# Calculated density and mean nearest-neighbour distance for crystals that contain oxygen

SevenNet calculations with SevenNet-0+D3(BJ) gave the density and mean nearest-neighbour distance of the 16 crystals that contain oxygen set out in the table. Mean atomic masses are worked out from the formulae alone and are not part of the computed results.

| crystal | structure | density (g/cm³) | mean nearest-neighbour distance (Å) | mean atomic mass (u) |
|---|---|---|---|---|
| LiHf2BiO6 | P4/mmm | 8.21 | 2.1931 | 66.89 |
| Zr2TiPb3O9 | Pm | 7.72 | 2.0708 | 66.39 |
| NbBiO4 | P2/c | 7.53 | 2.0063 | 60.98 |
| Zr3HfO8 | Amm2 | 7.07 | 2.0852 | 48.35 |
| YTaO4 | P2_1/c | 6.97 | 2.0226 | 55.64 |
| Ce3ZrO8 | C2/c | 6.86 | 2.2192 | 53.30 |
| Ta2VSbO10 | Pm | 6.82 | 1.9085 | 49.61 |
| BaTiO3 | P4mm | 5.91 | 2.0942 | 46.64 |
| SiGe2SnO8 | Imm2 | 5.91 | 1.8564 | 35.00 |
| Ba2Sr4SnPbO2 | P-4m2 | 5.59 | 2.8309 | 98.30 |
| NaNbO3 | R-3 | 4.19 | 1.9969 | 32.78 |
| ZrTi3SO7 | Cm | 3.95 | 1.9094 | 31.57 |
| Li8SnO6 | R-3 | 3.46 | 1.9196 | 18.01 |
| SnSiO4 | C2 | 3.33 | 1.7029 | 35.13 |
| LiNO3 | R-3c | 2.38 | 1.4415 | 13.79 |
| TiO2 | P6_222 | 2.23 | 1.8169 | 26.62 |

- Mean nearest-neighbour distance runs from 1.4415 Å for LiNO3 up to 2.8309 Å for Ba2Sr4SnPbO2.
- On the whole, crystals with a higher mean atomic mass also have a larger mean nearest-neighbour distance. The tendency is not without exceptions.
- SnSiO4 goes against this: its mean atomic mass is higher than that of Li8SnO6 (35.13 u against 18.01 u), yet its mean nearest-neighbour distance is smaller (1.7029 Å against 1.9196 Å).